**A table of work function, mean nearest-neighbour distance and density of states near the Fermi level for films with (110) faces that contain gold**

Using Quantum ESPRESSO 7.5 at the PBEsol level, the work function, mean nearest-neighbour distance and density of states near the Fermi level were worked out for 9 films with (110) faces that contain gold, as the table shows.

```
crystal       crystal structure                     film  work function (eV)  mean nearest-neighbour distance (Å)  DOS within 0.2 eV of the Fermi level (states/eV per atom)
Au(110)                       –  13 Å, Au at the surface                 5.1                                2.820                                                       0.29
MgCdAu2(110)                  –   9 Å, Cd at the surface                 4.5                                2.774                                                       0.33
MgZnAu2(110)                  –   9 Å, Zn at the surface                 4.7                                2.730                                                       0.36
MnAu4(110)                 I4/m                   13.7 Å                 5.0                                2.765                                                       0.38
ZrAu2(110)                    –  10 Å, Au at the surface                 4.4                                2.854                                                       0.48
VZn2Au(110)              P4/mmm                    7.7 Å                 4.6                                2.620                                                       0.54
Au7Pt2(110)                   –  13 Å, Pt at the surface                 5.3                                2.732                                                       0.60
Mn2CoAu(110)             P4/mmm                    6.3 Å                 4.6                                2.506                                                       0.71
AuW(110)              CsCl type                    4.5 Å                 5.1                                2.686                                                       1.56
```

The mean nearest-neighbour distance and the density of states near the Fermi level tended to move in opposite directions in this table. One exception was ZrAu2(110) compared with MgCdAu2(110). Its mean nearest-neighbour distance was larger, at 2.854 Å versus 2.774 Å, but its density of states near the Fermi level, at 0.48 states/eV per atom, was higher than the 0.33 states/eV per atom of MgCdAu2(110). The density of states near the Fermi level ranged from 0.29 states/eV per atom for Au(110) to 1.56 states/eV per atom for AuW(110).